Below are 12 point defects in crystals that contain copper with their density of states near the Fermi level and defect formation energy. We computed them with PBE, using VASP 6.6.1.

```
crystal	crystal structure	defect	DOS within 0.4 eV of the Fermi level (states/eV per atom)	defect formation energy (eV)
AlCu	R-3m	Al-on-Cu antisite, cell of 32 atoms	0.318	0.5
Al2NiCu	P4/mmm	Ni-on-Al antisite, cell of 32 atoms	0.324	0.3
LuAl8Cu4	I4/mmm	Al-on-Cu antisite, cell of 26 atoms	0.339	1.3
GaCu6Pt	P4/mmm	Cu vacancy (next to 8 Cu and 4 Ga), cell of 31 atoms	0.345	0.6
ZnNiCu2	P4/mmm	Zn-on-Ni antisite, cell of 32 atoms	0.346	0.4
CaCu5	P6/mmm	Ca vacancy, cell of 35 atoms	0.365	1.7
Cu2SeS	P3m1	S vacancy (site 2 of 3), cell of 35 atoms	0.419	1.3
LuCu5	F-43m	Lu vacancy, cell of 23 atoms	0.453	3.2
Al4NiCu2	R3m	Ni-on-Al antisite (site 3 of 4), cell of 28 atoms	0.463	-0.8
CuPt	P4/mmm	H interstitial, cell of 25 atoms	0.693	0.4
Zr5CuSn3	P6_3/mcm	Sn vacancy, cell of 35 atoms	0.899	3.8
Ti2AlCu	Pmmm	N interstitial, cell of 33 atoms	0.915	-2.4
```

In defect formation energy, the N interstitial in Ti2AlCu sits at the bottom with −2.4 eV. The Sn vacancy in Zr5CuSn3 sits at the top with 3.8 eV. There is no clear trend between defect formation energy and density of states near the Fermi level among these crystals. Crystals that contain aluminium (5 of them) average −0.2 eV in defect formation energy, the rest 1.6 eV.